**Overview of crystals that contain sulfur with calculated minimum direct gaps**

The values in this table come from PBE calculations in CP2K 2026.2 and cover the minimum direct gaps of 14 crystals that contain sulfur. All calculations use structures relaxed beforehand with PBE+D3(BJ). The calculations do not produce the mean atomic mass. It comes directly from the chemical formula.

| crystal | structure | minimum direct gap (eV) | mean atomic mass (u) |
|---|---|---|---|
| MoSeS | P6_3mc | 1.6 | 69.0 |
| WTeS | P-3m1 | 1.5 | 114.5 |
| W2SeS3 | Pm | 1.3 | 90.5 |
| WMo3Se3S5 | Pm | 1.3 | 72.4 |
| HfSnSeS3 | P3m1 | 1.2 | 78.7 |
| W2Mo2Se5S3 | Pm | 1.2 | 87.6 |
| HfPt2S6 | C2/m | 1.1 | 84.6 |
| WMo2S6 | Cm | 1.0 | 63.1 |
| PtSnSe2S2 | C2/m | 1.0 | 89.3 |
| ZrHf3S8 | C2/m | 0.8 | 73.6 |
| PtSnSe2S2 | Pm | 0.5 | 89.3 |
| HfTiS4 | P-3m1 | 0.4 | 59.1 |
| TiSn3Se4S4 | P3m1 | 0.4 | 70.7 |
| HfW2Se2S4 | Cm | 0.3 | 92.5 |

We find no clear link between the minimum direct gap and the mean atomic mass in this set. The 4 crystals that contain molybdenum have a mean minimum direct gap of 1.3 eV, the others a mean of 0.8 eV. HfW2Se2S4 marks the lower end of the minimum direct gap values with 0.3 eV, and MoSeS the upper end with 1.6 eV.